### Table of Poisson's ratio, formation energy and shear modulus for crystals that contain iron

Calculated Poisson's ratio, formation energy and shear modulus of 8 crystals that contain iron (PET-OMat-S, UPET).

| crystal | Poisson's ratio | formation energy (eV/atom) | shear modulus (GPa) |
|---|---|---|---|
| K2FeAuH6 (P4/mmm) | 0.2133 | −0.045 | 25 |
| LaFe3Sn2 (P6/mmm) | 0.2394 | −0.037 | 48 |
| MnFeNi2Pt4 (I4/mmm) | 0.2417 | −0.270 | 91 |
| Sc2Fe3Ru3C2 (P-4m2) | 0.2516 | −0.228 | 99 |
| MnFe3Co2 (P4/mmm) | 0.3057 | 0.003 | 86 |
| FePb2 (rutile) | 0.3080 | 0.371 | 33 |
| Mn4FeCo4Ni4Cu3 (I4mm) | 0.3460 | 0.033 | 57 |
| Sr2CrFeSe6 (Fm-3m) | 0.4601 | −0.742 | 4 |

Across the table, shear modulus and Poisson's ratio vary without a clear relation. The 3 crystals that contain manganese have a mean shear modulus of 78 GPa, the others one of 42 GPa. Of all entries, Sc2Fe3Ru3C2 has the highest shear modulus and Sr2CrFeSe6 the lowest shear modulus, at 99 GPa and 4 GPa.